The surface energy, density of states near the Fermi level, net spin moment per atom and work function in the following table were computed in GPAW with PBEsol, for 9 films that contain antimony.

```
crystal          crystal structure   film  surface energy (J/m²)  DOS within 0.2 eV of the Fermi level (states/eV per atom)  net moment per atom (μB)  work function (eV)
CoSb2O6(100)              P4_2/mnm  7.0 Å                   1.26                                                      0.294                      0.35                 6.2
CrFeSb2(10-10)               P-3m1  3.4 Å                   1.25                                                      1.152                      1.46                 4.8
Cr3NiSb4(10-10)              P-3m1  6.8 Å                   1.08                                                      0.591                      1.18                 4.7
Co2Sb(100)                  P4/nmm  5.6 Å                   1.55                                                      1.265                      0.79                 4.6
MnNi2Sb(110)               Heusler  8.4 Å                   1.17                                                      0.636                      1.01                 4.5
Mn2Sb(100)                  P4/nmm  7.7 Å                   1.40                                                      0.861                      1.84                 4.3
CaMn2Sb2(11-20)              P-3m1  4.2 Å                   0.70                                                      0.777                      1.52                 4.0
NaMnSb(100)                 P4/nmm  8.7 Å                   0.64                                                      0.734                      1.04                 3.4
RbMnSb(100)                 P4/nmm  6.9 Å                   0.30                                                      0.586                      1.00                 2.2
```

Of all the crystals here, CoSb2O6(100) has the largest work function (6.2 eV), while RbMnSb(100) has the smallest (2.2 eV). Crystals with a higher surface energy mostly have a larger work function as well. Compare Mn2Sb(100) and Cr3NiSb4(10-10): the surface energy is higher for Mn2Sb(100) (1.40 J/m², against 1.08 J/m²), but the work function is smaller (4.3 eV, against 4.7 eV). The 5 crystals that contain manganese have a mean work function of 3.7 eV, the others one of 5.1 eV.